Calculations with SevenNet-l3i5+D3(BJ) in SevenNet gave the minimum optical phonon frequency, elastic constant C44, maximum zone-centre phonon frequency without LO shift and formation energy of 8 crystals that contain lutetium, which are listed in the table.

\begin{tabular}{lrrrrr}
\hline
crystal & structure & min. optical phonon at Γ (cm⁻¹) & C44 (GPa) & max. phonon at Γ, no LO shift (cm⁻¹) & formation energy (eV/atom) \\
\hline
LuScF6 & P-3m1 & 55.71 & 32.21 & 597.9 & -4.06 \\
LuYO3 & R-3c & -185.51 & 61.66 & 658.5 & -3.55 \\
LuAl3O6 & R-3 & 109.49 & 91.66 & 782.0 & -3.17 \\
LaLuNb2O8 & I-4 & 92.29 & 33.60 & 772.9 & -3.13 \\
LuScBr2O2 & P4mm & 44.19 & 9.87 & 568.6 & -3.00 \\
LuNbSi2O8 & I-4m2 & 107.23 & 87.55 & 1037.0 & -2.96 \\
LuAlGa2S6 & R3 & 68.53 & 21.17 & 376.2 & -1.12 \\
LuScNi2Sb2 & R3m & 80.72 & 46.05 & 230.8 & -0.95 \\
\hline
\end{tabular}

A higher elastic constant C44 tended to go with a higher maximum zone-centre phonon frequency without LO shift. LuScNi2Sb2 (elastic constant C44 46.05 GPa, maximum zone-centre phonon frequency without LO shift 230.8 cm⁻¹) and LuScF6 (elastic constant C44 32.21 GPa, maximum zone-centre phonon frequency without LO shift 597.9 cm⁻¹) did not fit: the crystal with the higher elastic constant C44 had the lower maximum zone-centre phonon frequency without LO shift. The phonon frequencies were listed in the table, with imaginary frequencies given as negative values. Any such value showed that the structure was unstable in the form computed.